# Computed density of states near the Fermi level and change in volume per atom of selected point defects in crystals that contain nitrogen

For 14 point defects in crystals that contain nitrogen, density of states near the Fermi level and change in volume per atom were computed at the PBEsol level using Quantum ESPRESSO 7.5 and are summarized in the table.

| crystal | crystal structure | defect | DOS within 0.4 eV of the Fermi level (states/eV per atom) | change in volume (%) |
|---|---|---|---|---|
| ZrTiNbN3 | I4mm | V-doped, cell of 30 atoms | 0.42 | -0.31 |
| Zr2Hf3N5 | C2/m | 10% O | 0.31 | 0.12 |
| Ti2CN | R-3m | Mo-doped, cell of 28 atoms | 0.31 | 0.25 |
| HfTiN2 | P-3m1 | 5.56% C | 0.39 | 0.55 |
| ZrNbCN | R3m | 14.3% B | 0.32 | 0.69 |
| TiNbN2 | P3m1 | 5.56% C | 0.53 | 1.05 |
| HfTi2N3 | I4/mmm | 10% Zr | 0.37 | 1.58 |
| TiNbCN | P3m1 | 25% B | 0.71 | 1.61 |
| TiN | rock salt | Sn-doped, cell of 32 atoms | 0.36 | 2.39 |
| Ti4CN3 | Cmmm | 16.7% F | 0.36 | 2.61 |
| FeN | I-4m2 | 6.25% Se, +2.4% biaxial strain in the (001) plane | 0.64 | 2.83 |
| ZrHf3N4 | Pm-3m | S-doped, cell of 32 atoms | 0.30 | 3.00 |
| W2MoN3 | Amm2 | 16.7% P, +1% biaxial strain in the (001) plane | 0.51 | 4.96 |
| Ti5CN4 | R-3m | 20% Zr | 0.36 | 5.40 |

The largest change in volume per atom is found for Ti5CN4 with 20% Zr, the smallest change in volume per atom for V-doped ZrTiNbN3. Within this table, density of states near the Fermi level does not follow change in volume per atom in any evident way. The change in volume per atom averages 0.76 % over the 4 entries that contain niobium and 2.37 % over all other entries.